## Distance to the site's neighbours, maximum atomic spin moment and substitution energy across a set of antimony-doped crystals

For this report, 7 antimony-doped crystals were studied. Their distance to the site's neighbours, maximum atomic spin moment and substitution energy, as calculated with PBE in VASP, are shown in the table.

| crystal | crystal structure | defect | mean distance to neighbours (Å) | max. spin moment of an atom (μB) | substitution energy (eV) |
|---|---|---|---|---|---|
| ZrTiO4 | I-4m2 | Sb-doped, cell of 30 atoms | 2.1046 | 0.199 | 5.88 |
| TiCrO4 | Cmmm | Sb-doped, cell of 24 atoms | 2.0039 | 2.272 | 4.55 |
| Cr4AlCuS8 | F-43m | Sb-doped, cell of 28 atoms | 2.5952 | 2.921 | 2.57 |
| Cd2SeS | P3m1 | Sb-doped, cell of 36 atoms | 2.8063 | 0.220 | 2.31 |
| Mg2GeSnO6 | R3 | Sb-doped, cell of 40 atoms | 2.1084 | 0.208 | 1.51 |
| SnSiO4 | P2 | Sb-doped, cell of 36 atoms | 1.9641 | 0.197 | 1.28 |
| FeSn | P6/mmm | Sb-doped, cell of 36 atoms | 2.6481 | 2.074 | 0.21 |

Sb-doped ZrTiO4 has the highest substitution energy in the table (5.88 eV), while the lowest substitution energy belongs to Sb-doped FeSn (0.21 eV). Knowing the distance to the site's neighbours of a crystal here does not say much about its substitution energy. With 2.1046 Å and 2.1084 Å, Sb-doped ZrTiO4 and Sb-doped Mg2GeSnO6 are very close in distance to the site's neighbours. Their substitution energy, however, is 5.88 eV for Sb-doped ZrTiO4 and 1.51 eV for Sb-doped Mg2GeSnO6.

All defects considered here are neutral. Their energies refer to atoms exchanged with the pure elements.